For 7 crystals of space group P3m1, we calculate the effective hole mass and lattice parameter a with rVV10, running the calculations in Quantum ESPRESSO 7.5, and collect the results in the table below.

| crystal | hole mass (mₑ) | a (Å) |
|---|---|---|
| Sc2Ge2Se2S3 | 0.705 | 3.87 |
| Sc2Ge2SeS4 | 0.690 | 3.83 |
| HgPbS2 | 0.672 | 4.28 |
| ScGeSnSbSe5 | 0.450 | 4.07 |
| SiGeP2 | 0.444 | 3.63 |
| Al4TeSeS2 | 0.307 | 3.80 |
| ScGe2SbTe5 | 0.142 | 4.29 |

The effective hole mass and the lattice parameter a show no clear relation in this table. Among the crystals, 4 contain sulfur. Their mean effective hole mass is 0.594 mₑ, against 0.345 mₑ for all the others. Whether every one of these crystals can be made is a question such calculations leave open. Some exist only on paper.